Each row is one of 7 films that contain silicon. The columns give the band gap, mean nearest-neighbour distance and ionisation energy. These are calculated values, obtained with PBEsol in the unnamed code.

```
crystal          crystal structure    film  band gap (eV)  mean nearest-neighbour distance (Å)  ionisation energy (eV)
K2SiF6(110)                  Fm-3m   5.7 Å          6.924                               1.9183                   8.259
Sc2TiSiO7(010)                  Cm  13.0 Å          3.840                               1.7732                   6.302
MgSiO3(110)                   Cmcm   7.7 Å          2.824                               1.7677                   6.036
CdCu2SiTe4(100)              I-42m  15.2 Å          0.620                               2.5345                   5.231
CdSiP2(110)                  I-42d   6.0 Å          0.563                               2.2800                   5.386
Si3N4(0001)                 P6_3/m   4.4 Å          1.283                               1.6691                   5.876
ThHfSi2O8(100)               I-4m2   3.4 Å          3.722                               1.7215                   6.991
```

Crystals with a larger band gap mostly have a higher ionisation energy as well. There are exceptions. Sc2TiSiO7(010) is an exception. Its band gap is larger than that of ThHfSi2O8(100) (3.840 eV against 3.722 eV). Yet its ionisation energy is lower: 6.302 eV against 6.991 eV. The highest ionisation energy belongs to K2SiF6(110) (8.259 eV). The lowest ionisation energy belongs to CdCu2SiTe4(100) (5.231 eV).